Crystals of space group I4_1md that contain oxygen: calculated formation energy, density and lattice parameter a

For 9 crystals of space group I4_1md that contain oxygen, the formation energy, density and lattice parameter a were calculated with the unnamed plane-wave code at the HSE06 level. The results are given in the table.

```
crystal  formation energy (eV/atom)  density (g/cm³)  a (Å)
GeSnO4                       −1.640             6.63  6.502
TiSnO4                       −2.396             5.71  6.600
GaIrO4                       −1.129             8.86  6.314
IrRuO4                       −0.880             9.58  6.309
InIrO4                       −0.914             8.83  6.552
MoSnO4                       −1.746             6.60  6.630
HfSnO4                       −2.615             8.10  6.786
HfTiO4                       −3.374             7.03  6.667
AlIrO4                       −1.652             8.14  6.232
```

Of all entries, HfSnO4 has the largest lattice parameter a and AlIrO4 the smallest, with 6.786 Å and 6.232 Å respectively. Where the formation energy is higher, the lattice parameter a is mostly smaller. A departure from this tendency is seen for InIrO4 and AlIrO4. Although the formation energy of InIrO4 (−0.914 eV/atom) is higher than that of AlIrO4 (−1.652 eV/atom), its lattice parameter a is larger, at 6.552 Å against 6.232 Å. A mean lattice parameter a of 6.352 Å is obtained for the 4 crystals that contain iridium, compared with 6.637 Å for the rest. In the series AlIrO4 6.232 Å, GaIrO4 6.314 Å, InIrO4 6.552 Å, where a single element is replaced by the next element down its group, the lattice parameter a rises at each step.